**Maximum shift of a host atom and defect formation energy across point defects in crystals that contain oxygen**

The table below lists the maximum shift of a host atom and defect formation energy of 11 point defects in crystals that contain oxygen, all calculated with PBEsol in VASP.

```
crystal    crystal structure                                                                                      defect  max. shift of a host atom (Å)  defect formation energy (eV)
AlGaCu2O4              P-3m1                                         O vacancy (next to 3 Al and 1 Cu), cell of 31 atoms                            0.4                           5.7
Ba2CdWO6               Fm-3m                                                                Ba vacancy, cell of 29 atoms                            0.1                           8.9
Hf9Re4O3            P6_3/mmc                                                           Re interstitial, cell of 33 atoms                            0.1                           1.1
Ga2InCuO4              P-6m2                                                         Cu-on-Ga antisite, cell of 32 atoms                            0.0                           3.6
InGaZnO4                 R3m                                                  O vacancy (next to 3 Ga), cell of 27 atoms                            0.1                           4.3
MgZnO2                 P-6m2                                                         Zn-on-Mg antisite, cell of 32 atoms                            0.0                           2.7
Ge4PbO9                   C2                                                            H interstitial, cell of 29 atoms                            0.4                           1.3
ZnSiO3                   R32                                                   O vacancy (4-fold site), cell of 39 atoms                            0.6                           4.2
ScAlCu2O4               C2/m                                                         Sc-on-Al antisite, cell of 32 atoms                            0.2                          −1.3
AlCuMo2O8                 P2                                                   O vacancy (site 2 of 4), cell of 23 atoms                            0.2                           4.8
ZrTiO4                 I-4m2  O vacancy (next to 2 Ti and 1 Zr), −1% biaxial strain in the (001) plane, cell of 29 atoms                            0.2                           5.3
```

The defect formation energy ranges from −1.3 eV for the Sc-on-Al antisite in ScAlCu2O4 up to 8.9 eV for the Ba vacancy in Ba2CdWO6. For these crystals, knowing the maximum shift of a host atom doesn't tell you much about the defect formation energy.

All defects here are neutral. Their energies refer to atoms exchanged with the pure elements.